**Calculated values of mean nearest-neighbour distance and maximum atomic spin moment for crystals of space group P-6m2**

Using PBE+D3(BJ) in VASP, we calculated the mean nearest-neighbour distance and maximum atomic spin moment of 13 crystals of space group P-6m2, which the table below summarizes. Mean atomic masses are obtained from the formula and are not results of the calculations.

| crystal | mean nearest-neighbour distance (Å) | max. spin moment of an atom (μB) | mean atomic mass (u) |
|---|---|---|---|
| VBiSe2O2 | 2.4961 | 0.379 | 75 |
| ReMoSe4 | 2.5269 | 0.195 | 100 |
| TaReW2S8 | 2.4168 | 0.000 | 83 |
| NbVTe4 | 2.7373 | 0.889 | 109 |
| TaRe3Te2S6 | 2.4915 | 0.365 | 99 |
| VAlS4 | 2.3722 | 0.724 | 34 |
| VW2MoS8 | 2.3884 | 0.740 | 64 |
| VMo2SnS8 | 2.4352 | 0.764 | 52 |
| V2SeS3 | 2.3612 | 0.752 | 46 |
| CoCuS2 | 2.1533 | 1.477 | 47 |
| TiV3Se4S4 | 2.4189 | 0.844 | 54 |
| VReTe2S2 | 2.5358 | 0.734 | 93 |
| VW2MoSe8 | 2.5195 | 0.833 | 96 |

The mean nearest-neighbour distance spans from 2.1533 Å for CoCuS2 to 2.7373 Å for NbVTe4. Where the mean nearest-neighbour distance is larger, the mean atomic mass is usually higher too. Compared with CoCuS2, VAlS4 has a larger mean nearest-neighbour distance (2.3722 Å against 2.1533 Å) but a lower mean atomic mass (34 u against 47 u), contrary to the trend. A further exception involves VMo2SnS8 and TaReW2S8: VMo2SnS8 has the larger mean nearest-neighbour distance (2.4352 Å against 2.4168 Å for TaReW2S8), while its mean atomic mass (52 u) is lower than that of TaReW2S8 (83 u). TaReW2S8 and VMo2SnS8 have nearly the same mean nearest-neighbour distance (2.4168 Å and 2.4352 Å) but clearly different values of the mean atomic mass (83 u and 52 u).